# Crystals that contain sulfur: minimum direct gap, formation energy and volume per atom

Calculations with optPBE-vdW in VASP give the minimum direct gap, formation energy and volume per atom of the 8 crystals that contain sulfur listed here.

| crystal | minimum direct gap (eV) | formation energy (eV/atom) | volume per atom (Å³) |
|---|---|---|---|
| Ag2C2SN2O (Pm) | 2.3 | -0.076 | 18.4 |
| Sn3SeS5 (R3) | 1.2 | -0.476 | 24.9 |
| CSO (R3m) | 4.8 | -0.683 | 21.6 |
| Zr3SeS5 (R3) | 1.3 | -1.684 | 24.1 |
| ScGe2BiS5 (R3m) | 0.5 | -0.833 | 24.0 |
| Zn3Be2Se4S (I-4m2) | 1.8 | -0.797 | 20.6 |
| Au2C2SN2O (Pm) | 2.0 | 0.020 | 19.2 |
| Hf3SeS5 (R3) | 1.5 | -1.696 | 23.7 |

As a rule, a larger minimum direct gap goes with a smaller volume per atom, though the pattern is not strict. One counterexample is CSO, whose minimum direct gap of 4.8 eV is larger than that of Au2C2SN2O (2.0 eV), although its volume per atom, 21.6 Å³, is larger than the 19.2 Å³ of Au2C2SN2O. A mean minimum direct gap of 3.0 eV is found for the 3 crystals that contain oxygen, against 1.3 eV for all other entries.